I calculated the Poisson's ratio and mean nearest-neighbour distance of 9 crystals that contain lanthanum with PBEsol, using Quantum ESPRESSO, and collected the results in the table below.

| crystal | Poisson's ratio | mean nearest-neighbour distance (Å) |
|---|---|---|
| LaNi2P2 (I4/mmm) | 0.24 | 2.4392 |
| La2SeO2 (P-3m1) | 0.29 | 2.5341 |
| LaScO3 (P-6m2) | 0.36 | 2.2083 |
| LaRu2Si2 (I4/mmm) | 0.26 | 2.5444 |
| KLaTe2 (R-3m) | 0.26 | 3.2815 |
| LaPd2Pb (P4/mmm) | 0.40 | 3.0359 |
| LaCl3 (P6_3/m) | 0.28 | 2.9183 |
| Ba2LaNbO6 (C2/m) | 0.35 | 2.1726 |
| LaPt2 (cubic Laves) | 0.31 | 2.8951 |

The mean nearest-neighbour distance ranges from 2.1726 Å for Ba2LaNbO6 up to 3.2815 Å for KLaTe2. The Poisson's ratio and the mean nearest-neighbour distance appear unrelated in this set of crystals.